Calculations with HSE06 in VASP supplied the volume per atom and band gap for the 13 crystals of three elements listed here. The mean atomic mass is included for reference. It depends only on the formula and not on any calculation.

```
crystal	volume per atom (Å³)	band gap (eV)	mean atomic mass (u)
Mg2SeS (P-4m2)	24.378	3.84	40
LuGaO3 (cubic perovskite)	10.787	4.59	59
MgZn2Te3 (P3m1)	30.482	2.24	90
ZrSeO (P4/nmm)	14.770	1.32	62
ZrIrAs (half-Heusler)	18.894	1.21	119
Si3Ge2C (Cmc2_1)	16.683	1.48	40
Al2TeSe2 (P1)	27.810	2.95	68
Pt8SeS7 (P1)	17.332	1.22	117
ZnBeS2 (I-42d)	16.856	4.15	35
ZrSnO4 (Pmm2)	12.449	3.92	46
MgGeO3 (Cmcm)	9.057	4.81	29
LiInS2 (R-3m)	18.640	2.67	46
CaAl2O4 (P2_1/m)	10.340	6.90	23
```

Of all the entries, CaAl2O4 shows the largest band gap and ZrIrAs the smallest: 6.90 eV against 1.21 eV. The table points to an inverse tendency: the mean atomic mass mostly declines as the band gap grows. One departure from the rule concerns LuGaO3 and Si3Ge2C. Although LuGaO3 has the larger band gap (4.59 eV, compared with 1.48 eV), its mean atomic mass of 59 u is higher than the 40 u of Si3Ge2C. For the 5 members of the table that contain oxygen, the mean band gap comes to 4.31 eV. The other crystals reach a mean of 2.47 eV.